We calculated the net spin moments per atom of 11 crystals of four elements with PW91 in SIESTA and give the results in the table. Structural relaxation was done first, with PBE, and the calculations here were run on the resulting structures. The mean atomic mass is not a calculated result. It follows directly from the formula.

```
crystal      structure  net moment per atom (μB)  mean atomic mass (u)
Mn2In8NiCu        P422                       0.0                 95.89
Cs4PtIrF12       P-3m1                       0.1                 63.72
MnFeAs2O6          R3m                       0.1                 35.66
La2NiSiO6          P-1                       0.2                 46.06
Ba2MgIrO6        Fm-3m                       0.3                 58.72
K2NaMoF6         Fm-3m                       0.3                 31.11
Fe2Ni3Pd2Ru       Pmm2                       1.2                 75.21
Mn2ZnCdTe4         R3m                       1.2                 99.76
Fe5CoPd3Rh        P4mm                       1.8                 76.03
Mn6NiIrN2        Fm-3m                       1.8                 60.86
Fe6Co4NiPd      I4/mmm                       2.1                 61.33
```

The net spin moment per atom ranges from 0.0 μB for Mn2In8NiCu up to 2.1 μB for Fe6Co4NiPd. The net spin moments per atom do not follow the mean atomic masses in any clear way in these data. Averaged over the 3 crystals that contain palladium, the net spin moment per atom is 1.7 μB. Over the rest it is 0.5 μB.